Calculated minimum direct gaps of crystals that contain silicon

In the table, 13 crystals that contain silicon are given with their minimum direct gaps, which were obtained from GLLB-SC calculations in GPAW. All structures had been relaxed beforehand, with PBEsol. The mean atomic mass column is obtained from the formula alone, not from the calculations.

| crystal | structure | minimum direct gap (eV) | mean atomic mass (u) |
|---|---|---|---|
| SiC2N4 | Pm | 4.2 | 15.45 |
| SiCO4 | P6_3 | 10.4 | 17.35 |
| ZnSiN2 | Pna2_1 | 5.4 | 30.37 |
| Y2Si2O7 | C2/m | 8.9 | 31.45 |
| Zn4SiGeO8 | I-4 | 4.8 | 35.02 |
| SnSiO4 | P2 | 5.6 | 35.13 |
| BaSr3Si4N8 | Cm | 5.4 | 39.04 |
| HfSiO4 | I4_1md | 6.4 | 45.10 |
| SiGe | P6_3/mmc | 1.1 | 50.36 |
| Si7Ge8Sn | Pm | 0.6 | 56.02 |
| SiGe5 | Imm2 | 0.8 | 65.21 |
| SiSn | P6_3mc | 0.8 | 73.40 |
| Hf5SiN8 | R-3m | 2.8 | 73.76 |

Crystals with a higher mean atomic mass tend to have a smaller minimum direct gap. HfSiO4 and SiC2N4 go against this. Although the mean atomic mass of HfSiO4 (45.10 u) is higher than that of SiC2N4 (15.45 u), a larger minimum direct gap is obtained for HfSiO4: 6.4 eV against 4.2 eV. A mean minimum direct gap of 7.2 eV is found for the 5 crystals that contain oxygen, compared with 2.6 eV for the rest. For SiCO4, a minimum direct gap of 10.4 eV is calculated, which is the largest in the table. The smallest minimum direct gap is that of Si7Ge8Sn, 0.6 eV.